# Crystals of two elements: maximum zone-centre phonon frequency without LO shift, minimum optical phonon frequency and volume per atom

This table contains calculated values of maximum zone-centre phonon frequency without LO shift, minimum optical phonon frequency and volume per atom for 10 crystals of two elements. The calculations used SevenNet-l3i5 and were carried out in SevenNet. Mean atomic mass is listed for reference. It is determined by the formula and not by the calculations.

| crystal | structure | max. phonon at Γ, no LO shift (cm⁻¹) | min. optical phonon at Γ (cm⁻¹) | volume per atom (Å³) | mean atomic mass (u) |
|---|---|---|---|---|---|
| CsO | Immm | 792.5 | 58 | 27.74 | 74.5 |
| Y6O | P-31m | 384.3 | 78 | 26.92 | 78.5 |
| Cu3Sn | Pmmn | 211.0 | 77 | 14.42 | 77.3 |
| KN3 | R-3m | 2179.8 | 112 | 21.45 | 20.3 |
| Al2Co | CdI2 type | 352.8 | -66 | 13.05 | 37.6 |
| ScIn3 | Cu3Au type | 133.3 | 70 | 23.34 | 97.4 |
| RhRu3 | Pmmn | 230.2 | 65 | 13.95 | 101.5 |
| ZnCu3 | Cu3Au type | 240.0 | 158 | 12.34 | 64.0 |
| NiCu2 | fluorite | 258.9 | 170 | 13.75 | 61.9 |
| HfRh3 | Cu3Au type | 190.6 | 94 | 15.45 | 121.8 |

- A higher maximum zone-centre phonon frequency without LO shift is mostly accompanied by a lower mean atomic mass.
- The tendency does not hold for Y6O compared with ZnCu3. Although the maximum zone-centre phonon frequency without LO shift of Y6O is higher (384.3 cm⁻¹ against 240.0 cm⁻¹), its mean atomic mass, 78.5 u, is higher than the 64.0 u of ZnCu3.
- Maximum zone-centre phonon frequency without LO shift ranges from 133.3 cm⁻¹ for ScIn3 to 2179.8 cm⁻¹ for KN3.

A negative value in this table is to be read as an imaginary frequency. Where one occurs, the structure is not stable in the form considered.